# Density and volume per atom for a set of crystals of space group Pmmn

We calculated the density and volume per atom of 15 crystals of space group Pmmn. The method was PBE, and the program was GPAW. The results fill the table below. The mean atomic mass is bookkeeping. It follows from the formula of each crystal.

| crystal | density (g/cm³) | volume per atom (Å³) | mean atomic mass (u) |
|---|---|---|---|
| BaSrCl4 | 3.2 | 31.2 | 61.1 |
| Pb2SeS | 7.7 | 28.5 | 131.4 |
| V2S5 | 2.2 | 28.4 | 37.5 |
| GePbTeS | 6.7 | 27.1 | 109.9 |
| ZnPbTeS | 6.8 | 26.2 | 108.1 |
| AlSb | 5.2 | 23.7 | 74.4 |
| Au3Bi | 15.4 | 21.5 | 200.0 |
| TiNbSiGe | 6.3 | 16.0 | 60.4 |
| Hf2SiC | 10.4 | 15.9 | 99.3 |
| TaMn | 12.5 | 15.6 | 117.9 |
| Ta2O5 | 7.4 | 14.2 | 63.1 |
| AlNi | 5.6 | 12.6 | 42.8 |
| TaNi3 | 12.0 | 12.4 | 89.3 |
| NbNi3 | 9.0 | 12.4 | 67.2 |
| MgZnO2 | 5.1 | 9.9 | 30.4 |

At the top for density stands Au3Bi, with 15.4 g/cm³. At the bottom stands V2S5, with 2.2 g/cm³. As a rule, the density goes up with the mean atomic mass. It is a tendency, not a law.

GePbTeS and NbNi3 go against the trend. The mean atomic mass is 109.9 u for GePbTeS and 67.2 u for NbNi3. But the density is 6.7 g/cm³ for GePbTeS and 9.0 g/cm³ for NbNi3, so it is lower for GePbTeS. In GePbTeS, the atoms are heavier than in NbNi3. On that basis alone, GePbTeS would be the denser material. But its atoms spread out over 27.1 Å³ each, against 12.4 Å³ in NbNi3. So GePbTeS is less dense. Pb2SeS and TaNi3 also go against the trend. Pb2SeS has the higher mean atomic mass, 131.4 u against 89.3 u. Yet its density is lower, at 7.7 g/cm³ against 12.0 g/cm³. Why is Pb2SeS less dense than TaNi3, when its atoms are heavier? They take up more room: 28.5 Å³ per atom against 12.4 Å³. That extra room more than makes up for the extra mass. 3 crystals in the table contain tantalum. Their mean density is 10.6 g/cm³. For the rest, it is 7.0 g/cm³. Volumes from PBE tend to be a little too large. As a result, the densities come out slightly low. Whether all of these crystals can be made is a separate question. These calculations do not answer it. Some of the crystals are known only on paper.